Calculated values of density of states near the Fermi level, distance to the site's neighbours and change in volume per atom for 9 point defects in crystals that contain tungsten follow. Method: PBEsol. Program: unnamed code.

```
crystal,crystal structure,defect,DOS within 0.4 eV of the Fermi level (states/eV per atom),mean distance to neighbours (Å),change in volume (%)
W2B,I4/mcm,"Cr-doped, cell of 24 atoms",0.57,2.709,-1.35
WB4,Immm,"Mo-doped, +1.5% biaxial strain in the (001) plane, cell of 30 atoms",0.11,2.290,-0.05
ReW6,C2/m,16.7% V,0.55,2.678,-2.48
WMo5,P2/m,25% Ta,0.56,2.736,0.34
NbAl6W,P4/mmm,8.33% Zn,0.33,2.760,-0.74
W3MoSi8,P2/m,"Mn-doped, cell of 24 atoms",0.18,2.554,-1.56
W,bcc,6.25% Nb,0.44,2.745,0.51
TiWO4,Cm,16.7% Nb,0.25,2.035,1.49
Ti3WSi2Ge2,Pm,"As-doped, cell of 32 atoms",0.60,2.815,0.62
```

A higher density of states near the Fermi level mostly goes with a larger distance to the site's neighbours in this table. Compare Cr-doped W2B and NbAl6W with 8.33% Zn: density of states near the Fermi level 0.57 states/eV per atom against 0.33 states/eV per atom, distance to the site's neighbours 2.709 Å against 2.760 Å. Despite the higher density of states near the Fermi level, Cr-doped W2B has the smaller distance to the site's neighbours. For As-doped Ti3WSi2Ge2 the density of states near the Fermi level is 0.60 states/eV per atom, the highest density of states near the Fermi level listed. For Mo-doped WB4 it is 0.11 states/eV per atom, the lowest density of states near the Fermi level listed.